## Results for crystals of space group Amm2: volume per atom and formation energy

For 9 crystals of space group Amm2, we calculated the volume per atom and formation energy with PBE, using GPAW 26.7.0. The results are collected in the table. The column with the mean atomic mass was not calculated in the simulations but taken from the formula of each crystal.

| crystal | volume per atom (Å³) | mean atomic mass (u) | formation energy (eV/atom) |
|---|---|---|---|
| LiSn2C4 | 15.7 | 42 | 0.679 |
| MgMnSn2H6 | 12.1 | 32 | 0.312 |
| Ge7Pb | 26.3 | 89 | 0.104 |
| BaB2C6 | 13.5 | 26 | -0.245 |
| HfRh3Ir3As4 | 15.9 | 124 | -0.341 |
| HfTiGe2 | 17.7 | 93 | -0.452 |
| Hf3P2SeS2 | 20.0 | 93 | -1.058 |
| TaNbV2O10 | 15.9 | 38 | -2.420 |
| KLaTi2O6 | 12.3 | 37 | -3.028 |

The formation energy does not follow the mean atomic mass in any clear way here. The formation energy ranges from -3.028 eV/atom for KLaTi2O6 to 0.679 eV/atom for LiSn2C4.